Computed surface energy, work function and density of states near the Fermi level for a set of films that contain arsenic

The table lists the surface energy, work function and density of states near the Fermi level of 7 films that contain arsenic, calculated with PBE in VASP.

| crystal | crystal structure | film | surface energy (J/m²) | work function (eV) | DOS within 0.2 eV of the Fermi level (states/eV per atom) |
|---|---|---|---|---|---|
| VMoAs2(10-10) | P-3m1 | 11.4 Å | 1.278 | 4.65 | 0.8 |
| ZrCuSiAs(100) | P4/nmm | 5.5 Å | 1.667 | 4.56 | 0.6 |
| NiAsSe(001) | P2_13 | 11.8 Å | 0.459 | 4.84 | 0.5 |
| Ni2AsPS2(001) | P2_1 | 11.3 Å | 0.411 | 4.92 | 0.5 |
| CoNiSi2As2(11-20) | R3m | 4.1 Å | 0.739 | 4.75 | 0.4 |
| CoAgAs4(010) | P2_1/c | 12.0 Å | 0.458 | 4.66 | 0.4 |
| SrCu4As2(10-10) | R-3m | 6.1 Å | 0.828 | 3.75 | 0.4 |

- The largest work function here belongs to Ni2AsPS2(001) (4.92 eV), and the smallest to SrCu4As2(10-10) (3.75 eV).
- Crystals with a higher surface energy generally have a smaller work function, though not without exception.
- The tendency does not hold for VMoAs2(10-10) and SrCu4As2(10-10). Although VMoAs2(10-10) has a higher surface energy (1.278 J/m², against 0.828 J/m² for SrCu4As2(10-10)), its work function of 4.65 eV is larger than the 3.75 eV of SrCu4As2(10-10).
- Averaged over the 3 crystals that contain nickel, the work function is 4.84 eV, compared with 4.41 eV for the others.